Table of effective electron mass and band gap: crystals that contain cadmium

The table below lists the effective electron mass and band gap of 6 crystals that contain cadmium, calculated at the PBEsol level with PySCF. The mean atomic mass is derived from the formula, not from the calculations.

| crystal | mean atomic mass (u) | electron mass (mₑ) | band gap (eV) |
|---|---|---|---|
| CsCdAs3O6 (R3) | 51.46 | 0.877 | 2.45 |
| Cd4P6ICl (C2) | 66.49 | 0.311 | 1.08 |
| CsCdBr3 (P6_3/mmc) | 97.01 | 0.296 | 2.76 |
| CdZnS2 (P-4m2) | 60.48 | 0.133 | 1.32 |
| Cd6Te5S (P31m) | 112.04 | 0.061 | 0.58 |
| CdSe (wurtzite) | 95.69 | 0.049 | 0.49 |

The band gap ranges from 0.49 eV for CdSe to 2.76 eV for CsCdBr3. Crystals whose effective electron mass is larger mostly show a larger band gap as well. This does not hold for every pair. CsCdAs3O6 has the larger effective electron mass (0.877 mₑ against 0.296 mₑ for CsCdBr3), yet its band gap is smaller: 2.45 eV against 2.76 eV.